# Calculated bulk modulus and Young's modulus for crystals of space group Pmm2

Below are 14 crystals of space group Pmm2. For each, the table gives bulk modulus and Young's modulus as calculated with PET-OMAD-S in UPET 0.3.1.

| crystal | bulk modulus (GPa) | Young's modulus (GPa) |
|---|---|---|
| Cd3AsP | 54.9 | 54 |
| AlIn3Sb2PN | 63.2 | 42 |
| Al2In2As3P | 63.4 | 77 |
| Lu2Zn3In3 | 67.2 | 69 |
| Al4GaInAs4P2 | 68.6 | 90 |
| AlGa3Sb2N2 | 75.6 | 71 |
| AlIn3SbN3 | 99.0 | 100 |
| GeSn6C5 | 108.1 | 162 |
| ZrTiMo2Si4 | 151.0 | 173 |
| TiNbCu6 | 155.4 | 162 |
| Ti2NbMoSi4 | 161.2 | 179 |
| AgPtMo2 | 242.3 | 263 |
| ZrTiTa2N4 | 274.9 | 389 |
| TaMoC2 | 297.6 | 424 |

TaMoC2 has the highest Young's modulus in the table, 424 GPa. AlIn3Sb2PN has the lowest Young's modulus, 42 GPa. Young's modulus and bulk modulus tend to rise together. Where the Young's modulus is higher, the bulk modulus is mostly higher. Cd3AsP goes against this: its Young's modulus is higher than that of AlIn3Sb2PN (54 GPa against 42 GPa), yet its bulk modulus is lower (54.9 GPa against 63.2 GPa). Split the table by whether the crystals contain molybdenum. The 4 that do have a mean Young's modulus of 260 GPa. The others average 122 GPa.